# Table of shear modulus, longitudinal speed of sound, transverse speed of sound and Poisson's ratio for crystals with the Heusler structure that contain rhodium

This table covers 9 crystals with the Heusler structure that contain rhodium. For each, it gives the shear modulus, longitudinal speed of sound, transverse speed of sound and Poisson's ratio. We calculated them with PET-OMat-S in UPET.

```
crystal  shear modulus (GPa)  longitudinal speed of sound (km/s)  transverse speed of sound (km/s)  Poisson's ratio
Al2RhOs                  121                                5.95                               3.4             0.26
Al2FeRh                  103                                6.82                               3.8             0.27
LuMnRh2                   58                                4.37                               2.3             0.31
LiAl2Rh                   51                                6.13                               3.2             0.31
MnFeRh2                   83                                5.73                               3.0             0.32
CuRh2Sn                   65                                4.92                               2.5             0.33
LiIn2Rh                   31                                3.96                               2.0             0.34
Fe2CoRh                   49                                5.14                               2.3             0.37
TiMnRh2                   40                                5.02                               2.1             0.39
```

The Poisson's ratio and the transverse speed of sound tend to move in opposite directions. A higher Poisson's ratio usually goes with a lower transverse speed of sound. MnFeRh2 and LuMnRh2 break the pattern. The Poisson's ratio is 0.32 for MnFeRh2 and 0.31 for LuMnRh2. The transverse speed of sound is 3.0 km/s for MnFeRh2 and 2.3 km/s for LuMnRh2, so that of MnFeRh2 is higher. A mean Poisson's ratio of 0.28 holds for the 3 crystals that contain aluminium. The other crystals have a mean Poisson's ratio of 0.34.